PET-OMat-S+D3(BJ) calculations in UPET give the mean nearest-neighbour distance, formation energy and density of the 13 crystals that contain phosphorus listed here. Calculations of this kind do not show whether all these crystals can be made. Some exist only on paper.

| crystal | mean nearest-neighbour distance (Å) | formation energy (eV/atom) | density (g/cm³) |
|---|---|---|---|
| InBSbP (R3m) | 2.18 | 0.1199 | 5.4 |
| In2SbP (P3m1) | 2.63 | −0.0482 | 5.3 |
| CdP4 (P2_1/c) | 2.27 | −0.0595 | 3.9 |
| Al3In5Sb4As2P2 (Cm) | 2.55 | −0.1199 | 4.9 |
| In5As3P2 (C2) | 2.58 | −0.1710 | 5.2 |
| Al3Ga3Sb3As2P (P31m) | 2.47 | −0.2029 | 4.6 |
| Ga3P3H2 (R3m) | 1.89 | −0.2132 | 3.6 |
| GaInP2 (Pmc2_1) | 2.41 | −0.2789 | 4.5 |
| AlInAsP (R3m) | 2.47 | −0.2875 | 4.3 |
| Al2In2AsP3 (Pm) | 2.44 | −0.3247 | 4.0 |
| K4CdAsP (R3m) | 2.93 | −0.3711 | 2.5 |
| GaP (zinc blende) | 2.36 | −0.4047 | 4.1 |
| Al3InP4 (I-42m) | 2.38 | −0.4813 | 3.1 |

In most cases, the crystals with the higher formation energy also have the higher density. Exceptions exist. For CdP4, the formation energy is −0.0595 eV/atom and the density 3.9 g/cm³, for GaInP2 they are −0.2789 eV/atom and 4.5 g/cm³, so the formation energy of CdP4 is higher while its density is lower. The tendency also fails for Ga3P3H2 and GaP: with −0.2132 eV/atom against −0.4047 eV/atom, Ga3P3H2 has a higher formation energy, while its density of 3.6 g/cm³ is lower than GaP's 4.1 g/cm³. The mean density is 5.0 g/cm³ among the 4 crystals that contain antimony and 3.9 g/cm³ among the rest.